For 19 crystals that contain silicon, the maximum instantaneous d-shell moment, Sommerfeld coefficient and maximum lasting d-shell moment were computed with PBEsol+DMFT. The program used was w2dynamics 1.1.5 on the bands of Quantum ESPRESSO 7.5. The table summarises the results. It should be mentioned that the crystal structures were taken from an earlier relaxation with r2SCAN. DMFT describes the paramagnet at 600 K.

```json
[
  {"crystal": "TaVSi2P2", "structure": "P4mm", "max. instantaneous moment of a d shell (μB)": 1.785, "Sommerfeld coefficient γ (mJ/(K²·mol of atoms))": 0.67, "max. lasting moment of a d shell (μB)": 0.11},
  {"crystal": "ZrTiWSi6", "structure": "P2", "max. instantaneous moment of a d shell (μB)": 1.628, "Sommerfeld coefficient γ (mJ/(K²·mol of atoms))": 0.62, "max. lasting moment of a d shell (μB)": 0.06},
  {"crystal": "NiIrSi4", "structure": "P4/mmm", "max. instantaneous moment of a d shell (μB)": 0.966, "Sommerfeld coefficient γ (mJ/(K²·mol of atoms))": 0.45, "max. lasting moment of a d shell (μB)": 0.00},
  {"crystal": "Ti2TaSi4Ge2", "structure": "C222", "max. instantaneous moment of a d shell (μB)": 1.629, "Sommerfeld coefficient γ (mJ/(K²·mol of atoms))": 0.78, "max. lasting moment of a d shell (μB)": 0.05},
  {"crystal": "TiTa2Si2", "structure": "P4/mbm", "max. instantaneous moment of a d shell (μB)": 1.592, "Sommerfeld coefficient γ (mJ/(K²·mol of atoms))": 0.60, "max. lasting moment of a d shell (μB)": 0.08},
  {"crystal": "TiSiGe", "structure": "F222", "max. instantaneous moment of a d shell (μB)": 1.635, "Sommerfeld coefficient γ (mJ/(K²·mol of atoms))": 1.02, "max. lasting moment of a d shell (μB)": 0.06},
  {"crystal": "Nb3Si", "structure": "Pm-3n", "max. instantaneous moment of a d shell (μB)": 1.726, "Sommerfeld coefficient γ (mJ/(K²·mol of atoms))": 3.26, "max. lasting moment of a d shell (μB)": 0.14},
  {"crystal": "PdPtSi", "structure": "half-Heusler", "max. instantaneous moment of a d shell (μB)": 0.755, "Sommerfeld coefficient γ (mJ/(K²·mol of atoms))": 1.07, "max. lasting moment of a d shell (μB)": 0.00},
  {"crystal": "ZnCd2Co6Si3", "structure": "Cmmm", "max. instantaneous moment of a d shell (μB)": 1.325, "Sommerfeld coefficient γ (mJ/(K²·mol of atoms))": 1.96, "max. lasting moment of a d shell (μB)": 0.18},
  {"crystal": "Ti2WSi2", "structure": "P4/mbm", "max. instantaneous moment of a d shell (μB)": 1.609, "Sommerfeld coefficient γ (mJ/(K²·mol of atoms))": 0.85, "max. lasting moment of a d shell (μB)": 0.08},
  {"crystal": "CoSiGe", "structure": "half-Heusler", "max. instantaneous moment of a d shell (μB)": 1.300, "Sommerfeld coefficient γ (mJ/(K²·mol of atoms))": 1.16, "max. lasting moment of a d shell (μB)": 0.03},
  {"crystal": "HfTiWSi6", "structure": "P2", "max. instantaneous moment of a d shell (μB)": 1.629, "Sommerfeld coefficient γ (mJ/(K²·mol of atoms))": 0.59, "max. lasting moment of a d shell (μB)": 0.00},
  {"crystal": "Ru2SiGe3", "structure": "P3m1", "max. instantaneous moment of a d shell (μB)": 1.484, "Sommerfeld coefficient γ (mJ/(K²·mol of atoms))": 1.40, "max. lasting moment of a d shell (μB)": 0.12},
  {"crystal": "ZrTa2MoSi2", "structure": "Fmm2", "max. instantaneous moment of a d shell (μB)": 1.776, "Sommerfeld coefficient γ (mJ/(K²·mol of atoms))": 1.27, "max. lasting moment of a d shell (μB)": 0.15},
  {"crystal": "VCo2SiGe", "structure": "Cmcm", "max. instantaneous moment of a d shell (μB)": 2.499, "Sommerfeld coefficient γ (mJ/(K²·mol of atoms))": 5.98, "max. lasting moment of a d shell (μB)": 1.70},
  {"crystal": "Co3NiSi3Ge", "structure": "R3", "max. instantaneous moment of a d shell (μB)": 1.326, "Sommerfeld coefficient γ (mJ/(K²·mol of atoms))": 1.13, "max. lasting moment of a d shell (μB)": 0.08},
  {"crystal": "Ta3NbSi2", "structure": "Fmm2", "max. instantaneous moment of a d shell (μB)": 1.723, "Sommerfeld coefficient γ (mJ/(K²·mol of atoms))": 1.16, "max. lasting moment of a d shell (μB)": 0.08},
  {"crystal": "NiSi", "structure": "rock salt", "max. instantaneous moment of a d shell (μB)": 0.968, "Sommerfeld coefficient γ (mJ/(K²·mol of atoms))": 1.41, "max. lasting moment of a d shell (μB)": 0.02},
  {"crystal": "Ni2Pt2SiGe", "structure": "P4mm", "max. instantaneous moment of a d shell (μB)": 0.955, "Sommerfeld coefficient γ (mJ/(K²·mol of atoms))": 0.28, "max. lasting moment of a d shell (μB)": 0.00}
]
```

Of the crystals in the table, VCo2SiGe has the largest Sommerfeld coefficient, 5.98 mJ/(K²·mol of atoms), and Ni2Pt2SiGe has the smallest, 0.28 mJ/(K²·mol of atoms). There is a general tendency for the maximum lasting d-shell moment to be larger where the Sommerfeld coefficient is larger. Not every crystal fits this picture. For NiSi the Sommerfeld coefficient is 1.41 mJ/(K²·mol of atoms), which is larger than the 0.67 mJ/(K²·mol of atoms) of TaVSi2P2, but for TaVSi2P2 the maximum lasting d-shell moment is 0.11 μB, and that of NiSi, 0.02 μB, is smaller. Of the crystals in the table, 4 contain cobalt. Their mean Sommerfeld coefficient is 2.56 mJ/(K²·mol of atoms), whereas the remaining crystals have a mean of 1.03 mJ/(K²·mol of atoms).